### Phosphorus-doped crystals: distance to the site's neighbours, maximum atomic spin moment, change in volume per atom and maximum gap near the Fermi level

The following table contains the distance to the site's neighbours, maximum atomic spin moment, change in volume per atom and maximum gap near the Fermi level of 8 phosphorus-doped crystals. All values are calculated, using PBE in GPAW 26.7.0.

| crystal | crystal structure | defect | mean distance to neighbours (Å) | max. spin moment of an atom (μB) | change in volume (%) | max. gap near the Fermi level (eV) |
|---|---|---|---|---|---|---|
| Rb2PdC2 | P-3m1 | P-doped, −0.75% biaxial strain in the (0001) plane, cell of 30 atoms | 1.62 | 0.08 | 1.9 | 1.1 |
| BaSr2MgGe2O8 | P-3m1 | P-doped, cell of 28 atoms | 2.20 | 0.27 | 4.4 | 2.2 |
| GeO2 | P4_2/mnm | P-doped, cell of 24 atoms | 2.22 | 0.33 | 8.4 | 0.4 |
| CsLi3S2 | P-3m1 | P-doped, cell of 36 atoms | 2.40 | 0.27 | 0.8 | 1.8 |
| ScTa2AlO8 | Imm2 | P-doped, cell of 36 atoms | 2.41 | 0.25 | 3.0 | 0.8 |
| ZrHfTi2O8 | Pm | P-doped, cell of 24 atoms | 2.53 | 0.29 | -5.3 | 1.0 |
| Li2S | Immm | P-doped, +3.6% biaxial strain in the (110) plane, cell of 48 atoms | 2.57 | 0.25 | -0.3 | 2.3 |
| Na2Te | Pnma | P-doped, cell of 24 atoms | 3.14 | 0.24 | -2.6 | 1.2 |

Of the crystals in the table, P-doped Na2Te has the largest distance to the site's neighbours (3.14 Å) and P-doped Rb2PdC2 the smallest (1.62 Å). The change in volume per atom and the distance to the site's neighbours tend to move in opposite directions: where the change in volume per atom is larger, the distance to the site's neighbours is mostly smaller. P-doped GeO2 and P-doped Rb2PdC2 run against this tendency. P-doped GeO2 has the larger change in volume per atom of the two (8.4 % against 1.9 %), yet its distance to the site's neighbours is larger (2.22 Å against 1.62 Å).